## Crystals that contain indium compared by maximum zone-centre phonon frequency without LO shift, elastic constant C12, Poisson's ratio and elastic constant C11

The table below lists the maximum zone-centre phonon frequency without LO shift, elastic constant C12, Poisson's ratio and elastic constant C11 of 19 crystals that contain indium, all calculated with MACE-MPA-0+D3(BJ) in MACE 0.3.16.

| crystal | structure | max. phonon at Γ, no LO shift (cm⁻¹) | C12 (GPa) | Poisson's ratio | C11 (GPa) |
|---|---|---|---|---|---|
| InPO4 | I4_1/amd | 1001 | 50.8 | 0.328 | 234.77 |
| Sr2InSbO6 | P4/mmm | 733 | 64.4 | 0.274 | 269.63 |
| ScInO3 | P3m1 | 623 | 106.8 | 0.314 | 224.98 |
| Sc2GaInO6 | P-3m1 | 610 | 188.2 | 0.370 | 230.36 |
| LaScIn2O6 | P-3m1 | 609 | 130.0 | 0.351 | 209.57 |
| Y2AlInN4 | R3m | 589 | 137.7 | 0.290 | 306.84 |
| LaIn2SbO6 | P-3m1 | 588 | 99.1 | 0.330 | 183.35 |
| LaIn2AsO6 | P-3m1 | 571 | 114.3 | 0.344 | 183.33 |
| NaCaIn3P4 | P-43m | 359 | 43.9 | 0.369 | 74.97 |
| AlGaIn3As5 | R3m | 347 | 45.0 | 0.334 | 100.36 |
| AlGaIn2Se6 | P-6m2 | 336 | 78.6 | 0.395 | 89.19 |
| GaInSeS | P-6m2 | 302 | 28.4 | 0.262 | 73.64 |
| InP | zinc blende | 294 | 60.8 | 0.327 | 94.73 |
| AlGa2In2Sb5 | R3m | 292 | 34.4 | 0.314 | 84.33 |
| Ga5InAs6 | P3m1 | 259 | 53.5 | 0.308 | 110.55 |
| GaIn3Se4 | P3m1 | 253 | 26.8 | 0.283 | 71.06 |
| In4TeSe2S | R3m | 251 | 20.2 | 0.280 | 56.08 |
| GaIn3Sb4 | P-43m | 198 | 40.3 | 0.325 | 61.23 |
| Ga2In2Bi3As | R3m | 196 | 39.0 | 0.363 | 72.08 |

Of the crystals in the table, InPO4 has the highest maximum zone-centre phonon frequency without LO shift, 1001 cm⁻¹, and Ga2In2Bi3As has the lowest, 196 cm⁻¹. Compare the elastic constant C11 with the maximum zone-centre phonon frequency without LO shift: where one is higher, the other is usually higher too. A counterexample is found in Ga5InAs6 and NaCaIn3P4: 110.55 GPa against 74.97 GPa in elastic constant C11, so Ga5InAs6 has the higher elastic constant C11, but 259 cm⁻¹ against 359 cm⁻¹ in maximum zone-centre phonon frequency without LO shift, so its maximum zone-centre phonon frequency without LO shift is lower. Another case that goes against the trend involves Y2AlInN4 and ScInO3. Although the elastic constant C11 of Y2AlInN4 (306.84 GPa) is higher than that of ScInO3 (224.98 GPa), the maximum zone-centre phonon frequency without LO shift of Y2AlInN4 (589 cm⁻¹) is lower than that of ScInO3 (623 cm⁻¹). Split the table into the 7 crystals that contain oxygen and the rest. The mean maximum zone-centre phonon frequency without LO shift is 676 cm⁻¹ in the first group and 306 cm⁻¹ in the second. With an elastic constant C11 of 234.77 GPa and 230.36 GPa, InPO4 and Sc2GaInO6 are almost alike in this respect. Their maximum zone-centre phonon frequency without LO shift is not: 1001 cm⁻¹ against 610 cm⁻¹.